# Density, elastic constant C13 and maximum zone-centre phonon frequency without LO shift of crystals of three elements

We consider 9 crystals of three elements. Their density, elastic constant C13 and maximum zone-centre phonon frequency without LO shift were calculated at the PET-OMat-S level with UPET 0.3.1 and are listed in the table.

| crystal | structure | density (g/cm³) | C13 (GPa) | max. phonon at Γ, no LO shift (cm⁻¹) |
|---|---|---|---|---|
| InAuPd2 | P4_2/mmc | 12.624 | 121.58 | 196.15 |
| Ni3Ag2P | R-3m | 8.917 | 112.88 | 336.10 |
| Sc4GaN5 | I4/m | 4.714 | 112.48 | 552.80 |
| Ga2Cu3Ag | P3m1 | 8.364 | 68.35 | 213.04 |
| Ga2AsN | P-4m2 | 5.536 | 54.05 | 443.24 |
| VSnN2 | R-3m | 6.682 | 43.69 | 532.58 |
| GaIn2P3 | P3m1 | 4.417 | 32.40 | 344.76 |
| CeIn2As2 | P-3m1 | 6.443 | 28.44 | 152.71 |
| CaYbMg4 | P-6m2 | 3.223 | 20.02 | 311.83 |

The density and the elastic constant C13 broadly rise together: a higher density usually goes with a higher elastic constant C13. VSnN2 runs against this trend. Its density is higher than that of Sc4GaN5 (6.682 g/cm³ against 4.714 g/cm³), yet its elastic constant C13 is lower (43.69 GPa against 112.48 GPa). The density ranges from 3.223 g/cm³ for CaYbMg4 to 12.624 g/cm³ for InAuPd2.